**Density, minimum optical phonon frequency and maximum zone-centre phonon frequency without LO shift for a set of crystals that contain aluminium**

The values of density, minimum optical phonon frequency and maximum zone-centre phonon frequency without LO shift in this table are calculated, not measured. They come from SevenNet-0 runs in SevenNet 0.13.0 for 8 crystals that contain aluminium.

```
crystal                density (g/cm³)  min. optical phonon at Γ (cm⁻¹)  max. phonon at Γ, no LO shift (cm⁻¹)
AlInCu (half-Heusler)            6.010                              158                                   191
Mn5Al2 (R-3m)                    6.566                               27                                   341
Zr4AlInC2 (P-6m2)                6.083                               47                                   489
LiMgAlF6 (P-31c)                 3.100                              125                                   630
YSc2Al2N5 (Immm)                 4.478                             -231                                   729
ZrHfAl4C5 (R3m)                  5.484                               89                                   781
ScAl2GaO6 (Pm)                   4.075                              -47                                   814
Y2Al5BN8 (P3m1)                  3.795                             -143                                  1128
```

- Of all entries, Mn5Al2 shows the highest density (6.566 g/cm³). The lowest density belongs to LiMgAlF6 (3.100 g/cm³).
- Crystals with a higher density mostly have a lower maximum zone-centre phonon frequency without LO shift. The tendency has exceptions.
- ZrHfAl4C5 has a higher density than LiMgAlF6, at 5.484 g/cm³ against 3.100 g/cm³. Yet its maximum zone-centre phonon frequency without LO shift is higher, at 781 cm⁻¹ against 630 cm⁻¹.

Phonon frequencies with a minus sign are imaginary frequencies. The presence of an imaginary frequency indicates that the structure is not stable in its current form.